Calculated lattice parameter a, Fermi velocity and formation energy of crystals with the Heusler structure

This table contains 10 crystals with the Heusler structure. Their lattice parameter a, Fermi velocity and formation energy were computed with PBE in GPAW.

| crystal | a (Å) | mean Fermi velocity (×10⁵ m/s) | formation energy (eV/atom) |
|---|---|---|---|
| MgAlAg2 | 6.52 | 13.01 | -0.1888 |
| AuPt2Sn | 6.55 | 8.80 | -0.1861 |
| LiMg2Pd | 6.49 | 8.30 | -0.4670 |
| LiMg2Pt | 6.43 | 8.22 | -0.6141 |
| MnInCu2 | 6.20 | 7.60 | 0.0685 |
| Al2CdPd | 6.45 | 7.07 | -0.1557 |
| AlGaNi2 | 5.81 | 7.02 | -0.5047 |
| BePt2Ge | 6.07 | 6.21 | -0.2894 |
| Ni2RuSi | 5.76 | 1.73 | -0.0477 |
| VCo2Pb | 6.12 | 1.47 | 0.2748 |

Crystals with a larger lattice parameter a tend to have a higher Fermi velocity as well. An exception is formed by VCo2Pb and AlGaNi2: VCo2Pb has the larger lattice parameter a (6.12 Å against 5.81 Å), yet its Fermi velocity is lower (1.47 ×10⁵ m/s against 7.02 ×10⁵ m/s). With 6.55 Å, the lattice parameter a of AuPt2Sn is the largest in the table. That of Ni2RuSi, 5.76 Å, is the smallest.